**Films that contain palladium: density of states near the Fermi level and work function**

Listed below are 6 films that contain palladium with their density of states near the Fermi level and work function, as calculated with vdW-DF in SIESTA. Structural relaxation had been carried out earlier with a different method, PBEsol.

```
crystal        crystal structure    film  DOS within 0.2 eV of the Fermi level (states/eV per atom)  work function (eV)
PdSi(001)                   Pmmn  15.0 Å                                                        0.2               4.059
Fe2PdPt(110)                Pmmm   8.7 Å                                                        0.9               4.810
Fe3Pd(111)            Cu3Au type   8.5 Å                                                        1.1               4.586
Co2Pd(100)                  Immm   3.9 Å                                                        1.2               4.179
CaPd2As2(100)             I4/mmm   8.6 Å                                                        0.4               4.004
Ni2Pd(001)                  C2/c   6.3 Å                                                        1.8               4.991
```

The highest density of states near the Fermi level was calculated for Ni2Pd(001), at 1.8 states/eV per atom, and the lowest density of states near the Fermi level for PdSi(001), at 0.2 states/eV per atom. Crystals with a larger work function tended to have a higher density of states near the Fermi level as well. Not every crystal followed this tendency. Fe2PdPt(110), with a work function of 4.810 eV, had a larger work function than Co2Pd(100) (4.179 eV), yet its density of states near the Fermi level of 0.9 states/eV per atom was lower than the 1.2 states/eV per atom of Co2Pd(100).